Each row of the table is one of 19 films that contain molybdenum, and the columns give the surface energy, mean nearest-neighbour distance and work function. All values come from calculations with PBEsol, run in VASP.

| crystal | crystal structure | film | surface energy (J/m²) | mean nearest-neighbour distance (Å) | work function (eV) |
|---|---|---|---|---|---|
| WMoO5(010) | Amm2 | 3.7 Å | 0.6 | 1.8471 | 4.8 |
| MoO2(001) | P4_2/mnm | 7.9 Å | 1.3 | 1.9004 | 4.0 |
| Ti2VMoN2(100) | Imm2 | 8.0 Å | 2.1 | 1.9700 | 3.7 |
| LiMoO2(11-20) | R-3m | 8.3 Å | 1.8 | 2.0058 | 3.3 |
| Ti2Mo2CN(100) | I-4m2 | 4.2 Å | 2.1 | 2.0152 | 4.0 |
| Ti2WMoC4(010) | C2/m | 7.6 Å | 3.4 | 2.0765 | 4.2 |
| Mo2N(10-11) | R-3m | 9.8 Å | 2.6 | 2.0872 | 4.0 |
| ZrMoN2(11-20) | P-6m2 | 8.8 Å | 2.3 | 2.1073 | 3.8 |
| MoP2(010) | Cmc2_1 | 22.3 Å | 1.6 | 2.2647 | 4.8 |
| W2MoSi6(110) | Fmmm | 7.8 Å | 2.8 | 2.4629 | 4.9 |
| WMoSi4(110) | P4/mmm | 6.8 Å | 2.5 | 2.5430 | 4.3 |
| HfMoAs4(010) | Cm | 8.4 Å | 1.7 | 2.5471 | 4.5 |
| Ta3Mo2(010) | Fmmm | 4.6 Å | 2.8 | 2.6366 | 4.7 |
| Ti2AlMo(110) | Heusler | 6.7 Å | 2.3 | 2.6555 | 4.5 |
| WMo(001) | Pmmm | 6.7 Å | 3.4 | 2.6607 | 4.8 |
| NbMo(100) | Cmmm | 9.6 Å | 3.4 | 2.6797 | 3.8 |
| NbWMo(010) | Fmm2 | 11.3 Å | 3.0 | 2.7010 | 4.7 |
| Ta2WMo(010) | Immm | 9.2 Å | 2.9 | 2.7140 | 4.8 |
| TaMo(110) | CsCl type | 13.6 Å | 2.9 | 2.7292 | 4.7 |

As a general tendency, the mean nearest-neighbour distance is larger where the surface energy is higher. Compare Ti2WMoC4(010) with Ti2AlMo(110). Although Ti2WMoC4(010) has the higher surface energy (3.4 J/m², against 2.3 J/m² for Ti2AlMo(110)), its mean nearest-neighbour distance of 2.0765 Å is smaller than the 2.6555 Å of Ti2AlMo(110). Mo2N(10-11) and HfMoAs4(010) also go against the tendency. Of the two, Mo2N(10-11) has the higher surface energy (2.6 J/m² versus 1.7 J/m²), and still its mean nearest-neighbour distance is smaller, with 2.0872 Å for Mo2N(10-11) against 2.5471 Å for HfMoAs4(010). Among the crystals, 3 contain oxygen. Their mean surface energy is 1.2 J/m², compared with 2.6 J/m² for the others.